The following table gives calculated values for 7 crystals that contain gallium: the mean nearest-neighbour distance and density of states near the Fermi level, obtained with MS-PBEl in VASP.

<table>
<tr><th>crystal</th><th>mean nearest-neighbour distance (Å)</th><th>DOS within 0.2 eV of the Fermi level (states/eV per atom)</th></tr>
<tr><td>Hf2GaC (R-3m)</td><td>2.42</td><td>0.26</td></tr>
<tr><td>Ti2GaC (R-3m)</td><td>2.29</td><td>0.32</td></tr>
<tr><td>BaGa2SnO6 (P4/mmm)</td><td>2.08</td><td>0.36</td></tr>
<tr><td>Ga4CuIr (I422)</td><td>2.57</td><td>0.42</td></tr>
<tr><td>Nb2GaC (R-3m)</td><td>2.34</td><td>0.44</td></tr>
<tr><td>GaHgTe2 (I4/mcm)</td><td>2.85</td><td>0.49</td></tr>
<tr><td>V2GaC (R-3m)</td><td>2.19</td><td>0.65</td></tr>
</table>

The highest density of states near the Fermi level belongs to V2GaC, at 0.65 states/eV per atom. The lowest density of states near the Fermi level belongs to Hf2GaC, at 0.26 states/eV per atom. No clear connection between the mean nearest-neighbour distance and the density of states near the Fermi level can be read from this table.